Calculated maximum atomic spin moment and gap between filled and empty levels for point defects in crystals that contain aluminium

Below are the calculated maximum atomic spin moment and gap between filled and empty levels of 6 point defects in crystals that contain aluminium. The calculations used r2SCAN+D3(BJ)-ATM as implemented in the unnamed plane-wave code. Before these calculations, all structures were relaxed with r2SCAN.

\begin{tabular}{lrrrr}
\hline
crystal & crystal structure & defect & max. spin moment of an atom (μB) & gap between filled and empty levels (eV) \\
\hline
AlAgTe2 & I-42d & Bi-doped, cell of 32 atoms & 0.257 & 0.32 \\
Al2S3 & Cc & Al vacancy (site 2 of 2), cell of 29 atoms & 0.215 & 0.00 \\
Al3GaIn2N6 & P3m1 & Ge-doped, cell of 36 atoms & 0.209 & 0.00 \\
Cs2AlAgCl6 & Fm-3m & Sn-doped, cell of 40 atoms & 0.208 & 0.07 \\
YAlO3 & R32 & Y vacancy, cell of 39 atoms & 0.466 & 0.58 \\
AlIn5Sb2P4 & P3m1 & S-doped, cell of 36 atoms & 0.195 & 0.00 \\
\hline
\end{tabular}

Of all the entries, the Y vacancy in YAlO3 reaches the largest maximum atomic spin moment and S-doped AlIn5Sb2P4 the smallest, with 0.466 μB and 0.195 μB respectively. As a rule, though not without exceptions, the gap between filled and empty levels is larger for crystals whose maximum atomic spin moment is larger. The tendency does not hold for the Al vacancy in Al2S3 and Sn-doped Cs2AlAgCl6. Although the maximum atomic spin moment of the Al vacancy in Al2S3 is larger (0.215 μB compared with 0.208 μB), its gap between filled and empty levels of 0.00 eV is smaller than the 0.07 eV of Sn-doped Cs2AlAgCl6.